Below are entropy at 298 K and Grüneisen parameter of 18 crystals that contain calcium. All values come from PBEsol calculations in Quantum ESPRESSO.

\begin{tabular}{lrrr}
\hline
crystal & structure & entropy at 298 K (J/(K·mol of atoms)) & Grüneisen parameter at 300 K \\
\hline
CaLa & P4/mmm & 51.37 & 0.46 \\
CaCl2 & Pbcn & 36.68 & 0.83 \\
CaCdC2O6 & R-3 & 19.02 & 0.86 \\
Sr3Ca & Cu3Au type & 51.38 & 0.99 \\
SrCa & P4/mmm & 48.45 & 1.02 \\
CaSe & P6\_3/mmc & 36.14 & 1.04 \\
Ca2WMoO8 & I-4 & 20.98 & 1.18 \\
CaGe2 & R-3m & 33.88 & 1.21 \\
CaSi & Cmcm & 28.05 & 1.30 \\
CaSi2 & I4\_1/amd & 27.10 & 1.30 \\
CaMgGe & half-Heusler & 31.92 & 1.31 \\
CaGe & Cmcm & 35.13 & 1.39 \\
Ca3TlCd2 & P-3m1 & 45.93 & 1.46 \\
CaCd & CsCl type & 45.20 & 1.47 \\
CaTl & CsCl type & 47.88 & 1.55 \\
Ca2BrN & R-3m & 28.64 & 1.55 \\
CaPbTe2 & P4/mmm & 48.59 & 2.28 \\
CaAg3 & Cu3Au type & 46.15 & 2.90 \\
\hline
\end{tabular}

The entropy at 298 K ranges from 19.02 J/(K·mol of atoms) for CaCdC2O6 to 51.38 J/(K·mol of atoms) for Sr3Ca. There is no evident relation between the entropy at 298 K and the Grüneisen parameter among the crystals listed. Ca3TlCd2 and CaAg3 have nearly the same entropy at 298 K (45.93 J/(K·mol of atoms) and 46.15 J/(K·mol of atoms)) but clearly different Grüneisen parameter (1.46 and 2.90).